## Bulk modulus and density in a set of crystals that contain magnesium

This table covers bulk modulus and density for 16 crystals that contain magnesium. The numbers come from calculations. They were run in the unnamed plane-wave code with PBE. The mean atomic mass comes straight from the chemical formula. It is not part of the calculations.

| crystal | structure | mean atomic mass (u) | bulk modulus (GPa) | density (g/cm³) |
|---|---|---|---|---|
| Na4MgTe2BrCl | I4mm | 54 | 17 | 3.2 |
| CaMgGe | half-Heusler | 46 | 41 | 2.9 |
| Mg4TeSe3 | R3m | 58 | 41 | 3.3 |
| Mg2Hg2TeSe2S | Pm | 96 | 42 | 5.4 |
| Mg2Cd4TeS5 | P3m1 | 66 | 49 | 4.1 |
| Mg2Zn4Se5S | P3m1 | 61 | 53 | 4.2 |
| Mg2ZnAg | Heusler | 55 | 57 | 5.0 |
| MgAl2As2 | R-3m | 46 | 60 | 3.5 |
| Mg2Al3InS8 | R-3m | 36 | 75 | 3.0 |
| MgCd3O4 | P3m1 | 53 | 95 | 5.6 |
| MgZn3Cd2O6 | C2 | 45 | 112 | 5.5 |
| Mg4SiSn3N8 | P3m1 | 37 | 121 | 4.6 |
| MgZnO2 | P-4m2 | 30 | 121 | 4.1 |
| MgZn3O4 | P3m1 | 36 | 125 | 4.8 |
| Sr2MgNb2PbO9 | P-3m1 | 49 | 135 | 6.2 |
| Mg2ZrSiO6 | R3 | 26 | 150 | 4.3 |

The top value of the bulk modulus belongs to Mg2ZrSiO6: 150 GPa. The bottom value belongs to Na4MgTe2BrCl: 17 GPa. The bulk modulus and the mean atomic mass tend to move in opposite directions. A higher bulk modulus usually comes with a lower mean atomic mass. Not every pair fits. Sr2MgNb2PbO9 has the higher bulk modulus, 135 GPa compared with 75 GPa for Mg2Al3InS8. Its mean atomic mass, 49 u, is higher than the 36 u of Mg2Al3InS8. Calculations like these leave one question open. Can each crystal actually be made? They do not say, and some crystals here are only predicted.